The table listed the Debye temperature, density and estimated Vickers hardness of 14 crystals that contain phosphorus, calculated with PET-OMAD-S in UPET.

| crystal | elastic Debye temperature (K) | density (g/cm³) | estimated Vickers hardness (GPa) |
|---|---|---|---|
| Ga2In2Sb3P (Cmm2) | 221 | 5.47 | 3.4 |
| Ga4Sb3P (Pmm2) | 262 | 5.37 | 4.5 |
| InP (wurtzite) | 283 | 4.76 | 4.5 |
| In8AsP7 (Fmm2) | 283 | 4.88 | 4.7 |
| AlGaIn4AsP5 (Cm) | 310 | 4.53 | 5.0 |
| Al2InP3 (Imm2) | 395 | 3.30 | 5.5 |
| Al3As2P (P3m1) | 399 | 3.29 | 5.7 |
| Al2Ga2InP5 (Imm2) | 395 | 3.62 | 5.9 |
| Al4AsP3 (R3m) | 467 | 2.72 | 6.2 |
| AlGa2P3 (P3m1) | 428 | 3.55 | 6.6 |
| Al4Ga4P7N (Cm) | 455 | 3.38 | 6.8 |
| Ga3AsPN (Imm2) | 388 | 5.19 | 7.2 |
| Al2BAs2P (Imm2) | 464 | 3.66 | 7.6 |
| Ga5BP2N4 (P3m1) | 554 | 5.20 | 12.0 |

Of the crystals listed, Ga5BP2N4 had the highest Debye temperature, 554 K, and Ga2In2Sb3P had the lowest Debye temperature, 221 K. The table showed a tendency for crystals of higher Debye temperature to have a higher estimated Vickers hardness.

Not every crystal followed this tendency. Al3As2P, with a Debye temperature of 399 K, had a higher Debye temperature than Ga3AsPN (388 K), yet its estimated Vickers hardness of 5.7 GPa was lower than the 7.2 GPa of Ga3AsPN. Al4AsP3 and Al4Ga4P7N likewise did not follow the tendency: with 467 K against 455 K, Al4AsP3 had the higher Debye temperature, while its estimated Vickers hardness was lower, at 6.2 GPa against 6.8 GPa for Al4Ga4P7N. Divided into the 6 crystals that contain indium and the remaining ones, the table gave mean values of Debye temperature of 314 K and 427 K.